**Minimum direct gaps of crystals that contain magnesium from calculation**

The following table reports calculated minimum direct gaps for 13 crystals that contain magnesium, obtained with PBE in CP2K 2026.2. All calculations were performed on structures that had previously been relaxed with PBEsol. Unlike the other columns, the mean atomic mass does not result from the calculations and is obtained from the formula alone.

```
crystal              structure  mean atomic mass (u)  minimum direct gap (eV)
SrCaMg4Bi4                P2/m                   106                     0.59
Mg3Pb3SeS5                P3m1                    78                     1.18
MgSnO2                  Pmc2_1                    44                     1.15
KLaMg2O4                P4/mmm                    36                     1.26
Mg2TiSnO6                   R3                    31                     3.26
MgSc2ZrO6               P2_1/c                    30                     4.10
Mg5Zn2O7                  R-3m                    26                     3.02
Mg2Sc2AlGaO8                Pm                    26                     3.77
MgSc2O4                 spinel                    25                     3.94
Mg3ZnO4                   Cmmm                    25                     3.43
Mg3ZnO4                 P4/mmm                    25                     3.58
KMgF3         cubic perovskite                    24                     7.62
MgAl2O4                 spinel                    20                     5.28
```

In general, the minimum direct gap decreases as the mean atomic mass increases, so that a higher mean atomic mass mostly goes with a smaller minimum direct gap. Comparing MgSc2ZrO6 and Mg3ZnO4 (Cmmm) shows a deviation from this behaviour, since MgSc2ZrO6 combines a higher mean atomic mass (30 u against 25 u) with a minimum direct gap that is larger (4.10 eV against 3.43 eV). Among the crystals considered, KMgF3 has the largest minimum direct gap (7.62 eV), whereas SrCaMg4Bi4 has the smallest minimum direct gap (0.59 eV).